Table of volume per atom and Fermi velocity for crystals of space group P3m1

For 9 crystals of space group P3m1, the table gives the volume per atom and Fermi velocity as calculated with optB88-vdW in CP2K.

```
crystal	volume per atom (Å³)	mean Fermi velocity (×10⁵ m/s)
GeTeSe	26.0	9.0
WSiC2	11.8	4.5
InAgNF	18.6	3.5
TaMoCN	10.8	3.5
ZrTeSe	28.9	3.4
TiSeS	21.0	3.3
WTeSe	24.3	3.2
NiPtRu2	13.8	3.1
MoTeSe	23.9	2.8
```

Knowing the volume per atom of a crystal here says little about its Fermi velocity. With 9.0 ×10⁵ m/s, GeTeSe has the highest Fermi velocity of all, while the Fermi velocity of MoTeSe, 2.8 ×10⁵ m/s, is the lowest in the table.